### Calculated shear modulus, linear thermal expansion coefficient at 300 K and mean nearest-neighbour distance of crystals of space group Im-3m

This table holds the shear modulus, linear thermal expansion coefficient at 300 K and mean nearest-neighbour distance of 14 crystals of space group Im-3m. All values were computed in VASP at the PBEsol level.

```
crystal,shear modulus (GPa),linear thermal expansion at 300 K (×10⁻⁶/K),mean nearest-neighbour distance (Å)
Ti4BeRu3,106.5,6.93,2.6196
ScTi3Ru4,105.3,7.09,2.6613
Ti4Fe3Re,105.0,7.10,2.5691
Al4CoOs3,117.1,7.57,2.5678
Al4Ru3Os,118.5,7.76,2.5822
Al4RhIr3,116.7,7.93,2.5864
Al4Rh3Ir,104.0,8.35,2.5783
Sc3TiRu4,76.2,8.56,2.7140
ZnAl3Rh4,112.9,8.67,2.5727
Sc4Cu3Ru,46.9,12.22,2.7697
Mg4AuRh3,57.7,12.56,2.6973
Y4CdHg3,27.4,13.38,3.1788
LiSc3Pd4,29.2,14.54,2.7779
Mg3CdAg4,29.5,20.64,2.8482
```

As a tendency, the crystals with the larger mean nearest-neighbour distances are those with the lower shear moduli, with some exceptions. Compare Al4RhIr3 and Ti4Fe3Re: the mean nearest-neighbour distance is 2.5864 Å for Al4RhIr3 and 2.5691 Å for Ti4Fe3Re, while the shear modulus is 116.7 GPa and 105.0 GPa. So here the larger mean nearest-neighbour distance goes with the higher shear modulus. Ti4BeRu3 and Al4Rh3Ir also go against the trend. Ti4BeRu3 has the larger mean nearest-neighbour distance (2.6196 Å against 2.5783 Å), yet its shear modulus is higher (106.5 GPa against 104.0 GPa). Averaged over the 5 crystals that contain aluminium, the shear modulus is 113.8 GPa. Over the rest it is 64.9 GPa.